Below are mean nearest-neighbour distance, density and minimum optical phonon frequency of 8 crystals that contain hafnium. The values come from MACE-MPA-0 calculations run in MACE. Mean atomic mass is not a calculated result. It follows from the formula.

```
crystal,structure,mean nearest-neighbour distance (Å),mean atomic mass (u),density (g/cm³),min. optical phonon at Γ (cm⁻¹)
ZrHf2TiS8,C222,2.4667,62.7,4.6,-72
MgHfSi2O7,C2,1.7172,33.7,4.7,-32
Hf2SeS3,Imm2,2.5714,88.7,6.1,44
HfTiTa2O8,C222,2.0192,59.7,7.6,19
HfVO4,P-4m2,1.9907,48.9,7.7,-171
Hf3Bi2S3,P-62m,2.6543,131.2,9.1,67
Hf3PtSi4,Pm,2.5428,105.4,10.4,46
Hf8Al2C3N3,P-3m1,2.3483,97.5,11.5,34
```

- Minimum optical phonon frequency ranges from -171 cm⁻¹ for HfVO4 to 67 cm⁻¹ for Hf3Bi2S3.
- Mean atomic mass and minimum optical phonon frequency tend to rise together: where mean atomic mass is higher, minimum optical phonon frequency is usually higher.
- ZrHf2TiS8 and MgHfSi2O7 break the pattern. Mean atomic mass: 62.7 u for ZrHf2TiS8, 33.7 u for MgHfSi2O7. Minimum optical phonon frequency: -72 cm⁻¹ for ZrHf2TiS8, -32 cm⁻¹ for MgHfSi2O7, so the minimum optical phonon frequency of ZrHf2TiS8 is lower.
- Averaged over the 3 crystals that contain oxygen, minimum optical phonon frequency is -61 cm⁻¹. Over the remaining crystals it is 24 cm⁻¹.

In the phonon frequency table, a negative value marks an imaginary frequency, so the structure is not stable as given. These calculations do not show whether every one of these crystals can be made. Some exist only on paper.